**Crystals that contain boron: formation energy, density and mean nearest-neighbour distance**

The formation energy, density and mean nearest-neighbour distance in this table were calculated for 9 crystals that contain boron with PBEsol. The calculations were run in VASP 6.6.1. The column for mean atomic mass needs no calculation, since it follows from the chemical formula.

\begin{tabular}{lrrrrr}
\hline
crystal & structure & formation energy (eV/atom) & mean atomic mass (u) & density (g/cm³) & mean nearest-neighbour distance (Å) \\
\hline
Cd2B2O5 & P-1 & -1.9024 & 36.27 & 5.1 & 1.5583 \\
HfTa3B8 & P6/mmm & -0.8076 & 67.32 & 12.2 & 2.0001 \\
Sc6SnB2Sb & P4/mmm & -0.6713 & 53.18 & 4.6 & 2.4842 \\
B5As4P & R3m & -0.0956 & 38.47 & 4.8 & 2.0294 \\
GaBAs2 & P3m1 & 0.0471 & 57.59 & 5.3 & 2.2002 \\
AlGa2BSb4 & Cm & 0.0983 & 83.03 & 5.3 & 2.4679 \\
B3SbN4 & P-43m & 0.2077 & 26.28 & 5.2 & 1.7280 \\
GeB4 & R-3m & 0.2929 & 23.17 & 4.1 & 1.8550 \\
In2B4Sb5N & P3m1 & 0.5052 & 74.64 & 6.3 & 2.2386 \\
\hline
\end{tabular}

At 2.4842 Å, the mean nearest-neighbour distance of Sc6SnB2Sb is the largest listed here. The smallest value, 1.5583 Å, is that of Cd2B2O5. As a rule, though with some exceptions, the crystals with the larger mean nearest-neighbour distances also have the higher mean atomic masses. For Sc6SnB2Sb (mean nearest-neighbour distance 2.4842 Å, mean atomic mass 53.18 u) and HfTa3B8 (mean nearest-neighbour distance 2.0001 Å, mean atomic mass 67.32 u), the tendency fails: the larger mean nearest-neighbour distance belongs to Sc6SnB2Sb, yet its mean atomic mass is lower. Sc6SnB2Sb and AlGa2BSb4 differ little in mean nearest-neighbour distance (2.4842 Å and 2.4679 Å) but clearly in mean atomic mass (53.18 u and 83.03 u).